Crystals of space group Pm, calculated minimum optical phonon frequency, bulk modulus and volume per atom

The table below gives the minimum optical phonon frequency, bulk modulus and volume per atom of 8 crystals of space group Pm, which I calculated with PET-OMat-S in UPET.

| crystal | min. optical phonon at Γ (cm⁻¹) | bulk modulus (GPa) | volume per atom (Å³) |
|---|---|---|---|
| Bi3Sb | 31.2 | 47.57 | 35.6 |
| In3BAs4 | 29.9 | 55.37 | 25.1 |
| Nb2GaCoS2 | 111.0 | 135.95 | 15.6 |
| Ni2PtSi2Ge | 65.3 | 155.21 | 13.3 |
| Pd4Ir4Si7Ge | 59.1 | 172.84 | 15.0 |
| ZrSiC2 | 96.6 | 176.54 | 12.0 |
| Pt4RuMoSi6 | 44.1 | 184.47 | 14.8 |
| FeCo2PdB4 | 145.5 | 265.06 | 8.5 |

Where the bulk modulus is higher, the volume per atom tends to be smaller. Pd4Ir4Si7Ge and Ni2PtSi2Ge go against this: Pd4Ir4Si7Ge has the higher bulk modulus of the two (172.84 GPa against 155.21 GPa), yet its volume per atom is larger (15.0 Å³ against 13.3 Å³).